The volume per atom, shear modulus, transverse speed of sound and band gap were calculated for 17 crystals that contain phosphorus. The method is r2SCAN. The program is the unnamed code.

\begin{tabular}{lrrrrr}
\hline
crystal & structure & volume per atom (Å³) & shear modulus (GPa) & transverse speed of sound (km/s) & band gap (eV) \\
\hline
B4SbAsP2 & Cm & 13.7 & 133.2 & 5.39 & 0.75 \\
Ti2V2Si4As3P & I4mm & 14.7 & 112.0 & 4.59 & 0.00 \\
AlGaPN & P222\_1 & 15.1 & 74.0 & 4.36 & 0.00 \\
Al3GaP4 & Pm & 20.5 & 51.6 & 4.31 & 1.96 \\
Zn3Si2GeP6 & C2 & 19.2 & 57.5 & 3.95 & 0.89 \\
Li6AsPO8 & Pm & 10.0 & 43.3 & 3.88 & 5.58 \\
Al2Ga2AsP3 & Fmm2 & 21.0 & 52.2 & 3.82 & 1.73 \\
TaNbP2 & P-6m2 & 15.9 & 125.5 & 3.79 & 0.00 \\
Zn3SiGe2P6 & C2 & 19.5 & 56.3 & 3.78 & 0.65 \\
TaNbP2 & Imm2 & 15.9 & 112.5 & 3.58 & 0.00 \\
AlGaIn2P4 & Cm & 22.9 & 43.0 & 3.25 & 1.66 \\
Ga2CuPSeS & C222\_1 & 20.2 & 41.0 & 2.94 & 0.71 \\
Hf2PC & P-3m1 & 15.2 & 86.3 & 2.81 & 0.00 \\
ZnSnAsP & Cc & 23.9 & 39.6 & 2.80 & 0.76 \\
Al3In3SbAs4P & Cm & 26.1 & 34.8 & 2.73 & 1.12 \\
In4As3P & Amm2 & 27.8 & 30.1 & 2.38 & 0.28 \\
CdAsP & I2\_12\_12\_1 & 23.9 & 25.2 & 2.23 & 0.82 \\
\hline
\end{tabular}

The transverse speed of sound is highest for B4SbAsP2 (5.39 km/s) and lowest for CdAsP (2.23 km/s). The transverse speed of sound and the volume per atom tend to move in opposite directions. A higher transverse speed of sound mostly goes with a smaller volume per atom.

The tendency does not hold for Al3GaP4 and Hf2PC. The transverse speed of sound of Al3GaP4 is higher (4.31 km/s, against 2.81 km/s for Hf2PC). Its volume per atom is larger (20.5 Å³, against 15.2 Å³). The transverse speed of sound of Li6AsPO8 is 3.88 km/s, that of Al2Ga2AsP3 is 3.82 km/s. These are almost equal. The volume per atom, however, is 10.0 Å³ for Li6AsPO8 and 21.0 Å³ for Al2Ga2AsP3.